Below you will find 12 films with (010) faces. Their surface energy and mean nearest-neighbour distance were calculated with SevenNet-0, and SevenNet was the program used.

| crystal | crystal structure | film | surface energy (J/m²) | mean nearest-neighbour distance (Å) |
|---|---|---|---|---|
| InTe(010) | C2/m | 4.4 Å | -0.01 | 2.929 |
| TaNb(010) | Cmmm | 18.6 Å | 2.35 | 2.822 |
| Mg2SeS(010) | Pmmn | 10.6 Å | 0.26 | 2.615 |
| W2Si3Ge(010) | Amm2 | 6.9 Å | 1.16 | 2.560 |
| Al4Sb3As(010) | Cm | 4.3 Å | 0.37 | 2.537 |
| VMo2Si5Ge(010) | Cm | 9.0 Å | 1.06 | 2.516 |
| LaYO3(010) | C2/m | 5.7 Å | 1.14 | 2.254 |
| Ta5NbC6(010) | C2/m | 4.8 Å | 2.91 | 2.187 |
| ZrTiN2(010) | Pmmn | 6.6 Å | 1.38 | 2.154 |
| Ti2Nb3CN4(010) | Immm | 8.6 Å | 1.12 | 2.121 |
| Mg2ZnO3(010) | Immm | 8.5 Å | 0.79 | 2.112 |
| Sn3PbO8(010) | Cmmm | 10.3 Å | 0.78 | 2.075 |

Comparing mean nearest-neighbour distance and surface energy in this table, no clear relation between the two appears. Two crystals, Ta5NbC6(010) and ZrTiN2(010), have nearly equal mean nearest-neighbour distance (2.187 Å, 2.154 Å). Their surface energy, on the other hand, is clearly different: 2.91 J/m² compared with 1.38 J/m².